**The lattice parameter a, Young's modulus and Poisson's ratio of crystals with the rock-salt structure**

Calculations with optB86b-vdW in VASP yield the lattice parameter a, Young's modulus and Poisson's ratio of the 7 crystals with the rock-salt structure in the table.

```
crystal	a (Å)	Young's modulus (GPa)	Poisson's ratio
NbGe	5.2564	142.3	0.3392
ScN	4.4924	390.9	0.1893
InN	4.6793	249.3	0.2539
YBi	6.2801	81.9	0.2638
YN	4.8788	304.0	0.1980
TaGe	5.2477	165.0	0.3255
SnSb	6.1526	68.1	0.2925
```

In the table, the largest lattice parameter a belongs to YBi (6.2801 Å) and the smallest lattice parameter a to ScN (4.4924 Å). A larger lattice parameter a mostly goes with a lower Young's modulus. An exception is YBi: its lattice parameter a is larger than that of SnSb (6.2801 Å against 6.1526 Å), yet its Young's modulus is higher (81.9 GPa against 68.1 GPa).